**Computed formation energy and elastic constant C44 across crystals that contain titanium**

Below are 7 crystals that contain titanium with their formation energy and elastic constant C44, each calculated in Quantum ESPRESSO using PBEsol.

```
crystal	structure	formation energy (eV/atom)	C44 (GPa)
TiSiC2	R3m	-0.086	23.51
TiTa2Ru3	P4/mmm	-0.448	90.79
TiAl2Ru3	P4/mmm	-0.694	99.98
TiAu	P4/nmm	-0.473	101.12
TiS	NiAs type	-1.612	182.16
Ti3TaC4	Pm-3m	-0.936	189.37
TiTaC2	R-3m	-0.860	241.46
```

- The formation energy is highest for TiSiC2, at -0.086 eV/atom, and lowest for TiS, at -1.612 eV/atom.
- Sorting by elastic constant C44 roughly reverses the order by formation energy: the higher the elastic constant C44, the lower the formation energy, on the whole.
- Compare TiTaC2 with TiS: the elastic constant C44 of TiTaC2 is higher at 241.46 GPa (against 182.16 GPa), but its formation energy of -0.860 eV/atom is higher than the -1.612 eV/atom of TiS.